## Debye temperature, bulk modulus, volume per atom and Poisson's ratio of crystals of four elements

The following table covers 9 crystals of four elements. Their Debye temperature, bulk modulus, volume per atom and Poisson's ratio are not measured values but results of PET-OMat-S calculations that I carried out with UPET 0.3.1.

| crystal | structure | elastic Debye temperature (K) | bulk modulus (GPa) | volume per atom (Å³) | Poisson's ratio |
|---|---|---|---|---|---|
| Ti3CrCN3 | Cm | 834.5 | 255.2 | 9.516 | 0.246 |
| MnCo2NiB2 | Cm | 594.5 | 221.5 | 8.873 | 0.290 |
| CrFeNiPt | P4mm | 419.0 | 188.8 | 12.623 | 0.269 |
| Fe3Ni5PdPt3 | Pm | 363.8 | 149.7 | 12.828 | 0.268 |
| La2ScTiO6 | Pm | 389.3 | 91.3 | 15.857 | 0.299 |
| BeAl2SiAs4 | I-42m | 418.3 | 70.2 | 21.466 | 0.227 |
| AlIn2AsP2 | P3m1 | 307.2 | 60.4 | 25.430 | 0.276 |
| Zn3Hg5SeS7 | P3m1 | 200.6 | 52.5 | 24.770 | 0.336 |
| AlGa3Sb2As2 | P1 | 283.4 | 52.3 | 26.892 | 0.245 |

No clear trend links the Poisson's ratios in the table to the Debye temperatures. Taking the 3 crystals that contain arsenic as a group, I obtain a mean Poisson's ratio of 0.249, against 0.285 for all other entries.